This table covers 14 crystals that contain niobium and gives density, volume per atom and formation energy for each. The values come from PW91 calculations run in Quantum ESPRESSO.

```
crystal            density (g/cm³)  volume per atom (Å³)  formation energy (eV/atom)
TaNbMo (P3m1)                 11.9                17.252                      -0.083
HfNbN (P3m1)                  10.8                14.611                      -1.106
TaNbC2 (P-6m2)                10.6                11.630                      -0.233
Nb3Bi (Pm-3n)                 10.5                19.356                       0.028
HfNb2N3 (P-3m1)               10.1                11.108                      -1.284
HfNb2CN2 (P-3m1)               9.9                11.332                      -1.173
ZrHfNbN3 (P3m1)                9.7                11.570                      -1.537
Nb3Sb (Pm-3n)                  9.0                18.540                      -0.271
NbMoN2 (P-3m1)                 8.6                10.470                      -0.756
NbN (WC type)                  8.1                10.942                      -1.202
NbCu (NiAs type)               7.8                16.653                       0.546
TiNbN2 (P-3m1)                 6.7                10.429                      -1.266
NbN (zinc blende)              6.6                13.508                      -0.788
TiNbSi2 (Pmmm)                 5.3                15.362                      -0.418
```

Where the formation energy is higher, the volume per atom is mostly larger too. Exceptions exist. Take NbMoN2: its formation energy, -0.756 eV/atom, is higher than that of ZrHfNbN3, -1.537 eV/atom. Yet its volume per atom, 10.470 Å³, is smaller than that of ZrHfNbN3, 11.570 Å³. At the top for volume per atom stands Nb3Bi, with 19.356 Å³. At the bottom stands TiNbN2, with 10.429 Å³.

PW91 usually gives volumes slightly larger than measured. Densities are therefore slightly too low.